For this entry we calculated the Fermi velocity and net spin moment per atom of 8 elemental crystals, using r2SCAN as implemented in VASP. Before these calculations, all structures had been relaxed with PBEsol.

| crystal | mean Fermi velocity (×10⁵ m/s) | net moment per atom (μB) |
|---|---|---|
| Gd (hcp) | 4.4 | 7.9 |
| Ni (bcc) | 3.9 | 0.6 |
| Co (bcc) | 4.9 | 1.9 |
| Co (hcp) | 3.7 | 1.7 |
| Co (fcc) | 5.3 | 1.8 |
| Co (P6_3/mmc) | 4.1 | 1.8 |
| Fe (bcc) | 4.4 | 2.6 |
| Tb (hcp) | 1.4 | 6.7 |

We see no clear connection between the Fermi velocity and the net spin moment per atom in these crystals.